# Crystals that contain sulfur, with formation energy, band gap and mean nearest-neighbour distance

This table holds calculated formation energy, band gap and mean nearest-neighbour distance for 9 crystals that contain sulfur. The method is HSE06, and the program is the unnamed code. A calculation of this kind does not settle whether each crystal can be made. Several may exist only on paper.

| crystal | structure | formation energy (eV/atom) | band gap (eV) | mean nearest-neighbour distance (Å) |
|---|---|---|---|---|
| Ge2Se3S | Fmm2 | 0.04 | 0.0 | 2.4286 |
| Sn2Se3S | Fmm2 | −0.17 | 0.0 | 2.5629 |
| Pb6Te3SeS2 | Pmmm | −0.49 | 0.6 | 3.0837 |
| ZnCd2Hg2S5 | Cm | −0.60 | 1.4 | 2.4733 |
| AlGaW2S8 | Cm | −0.60 | 0.5 | 2.3149 |
| Al3GaCd4As4S4 | R3m | −0.71 | 1.9 | 2.4062 |
| Al2AgAuS4 | I-4 | −0.81 | 2.5 | 2.3336 |
| NbS | NiAs type | −1.08 | 0.0 | 2.5057 |
| Lu3Sb2S | P-3m1 | −1.45 | 0.0 | 2.9034 |

The formation energy ranges from −1.45 eV/atom for Lu3Sb2S up to 0.04 eV/atom for Ge2Se3S. No clear link between the band gap and the formation energy shows up in these rows. Of the crystals here, 3 contain selenium. The formation energy averages −0.21 eV/atom among them and −0.88 eV/atom among the rest.